Crystals with the fluorite structure and their band gaps

The table lists the band gaps of 6 crystals with the fluorite structure, calculated with rSCAN in GPAW. The geometries come from an earlier relaxation with PBE. The column for mean atomic mass is derived from the formula, not from the calculations.

```
crystal  band gap (eV)  mean atomic mass (u)
GeO2             0.000                 34.88
HfO2             4.280                 70.16
SrF2             7.353                 41.87
PbF2             4.846                 81.73
TiO2             1.480                 26.62
ZrO2             3.811                 41.07
```

Crystals with a larger band gap tend to have a higher mean atomic mass as well. The tendency does not hold for SrF2 and HfO2. Although SrF2 has a larger band gap, 7.353 eV compared with 4.280 eV, its mean atomic mass of 41.87 u is lower than the 70.16 u of HfO2.